The table lists the transverse speed of sound, bulk modulus and minimum optical phonon frequency of 8 crystals of space group P2/m. All values were calculated with PET-MAD-S 1.6 in UPET.

```json
[
  {"crystal": "MgAlSe2I", "transverse speed of sound (km/s)": 2.213, "bulk modulus (GPa)": 33.74, "min. optical phonon at Γ (cm⁻¹)": 48.0},
  {"crystal": "Ta2NbWSe8", "transverse speed of sound (km/s)": 2.666, "bulk modulus (GPa)": 54.17, "min. optical phonon at Γ (cm⁻¹)": 48.5},
  {"crystal": "Ta2NbWS8", "transverse speed of sound (km/s)": 3.198, "bulk modulus (GPa)": 77.29, "min. optical phonon at Γ (cm⁻¹)": 74.6},
  {"crystal": "Sc2InBN4", "transverse speed of sound (km/s)": 3.664, "bulk modulus (GPa)": 107.34, "min. optical phonon at Γ (cm⁻¹)": -118.3},
  {"crystal": "W3Mo5", "transverse speed of sound (km/s)": 2.751, "bulk modulus (GPa)": 204.07, "min. optical phonon at Γ (cm⁻¹)": 108.0},
  {"crystal": "Ta5NbV2C8", "transverse speed of sound (km/s)": 3.708, "bulk modulus (GPa)": 248.07, "min. optical phonon at Γ (cm⁻¹)": 66.1},
  {"crystal": "Ta2NbWO8", "transverse speed of sound (km/s)": 3.339, "bulk modulus (GPa)": 255.39, "min. optical phonon at Γ (cm⁻¹)": 75.9},
  {"crystal": "Ti2NbMoN4", "transverse speed of sound (km/s)": 4.344, "bulk modulus (GPa)": 280.55, "min. optical phonon at Γ (cm⁻¹)": -287.8}
]
```

Crystals with a higher transverse speed of sound mostly have a higher bulk modulus as well. There are exceptions. The tendency fails for Ta2NbWS8 and W3Mo5. Of the two, Ta2NbWS8 has the higher transverse speed of sound, with 3.198 km/s against 2.751 km/s. But the bulk modulus of Ta2NbWS8 is lower: 77.29 GPa against 204.07 GPa. Along Ta2NbWO8 255.39 GPa, Ta2NbWS8 77.29 GPa, Ta2NbWSe8 54.17 GPa, one element is replaced by the next one down its group. Each step lowers the bulk modulus. Compare Sc2InBN4 with Ta5NbV2C8. Their values of transverse speed of sound are close, at 3.664 km/s and 3.708 km/s. Their values of bulk modulus are not: 107.34 GPa and 248.07 GPa. The bulk modulus of Ti2NbMoN4 is 280.55 GPa, the highest in the table. The bulk modulus of MgAlSe2I is 33.74 GPa, the lowest.

A negative entry in the table marks an imaginary phonon frequency. It indicates that the structure is unstable in this form.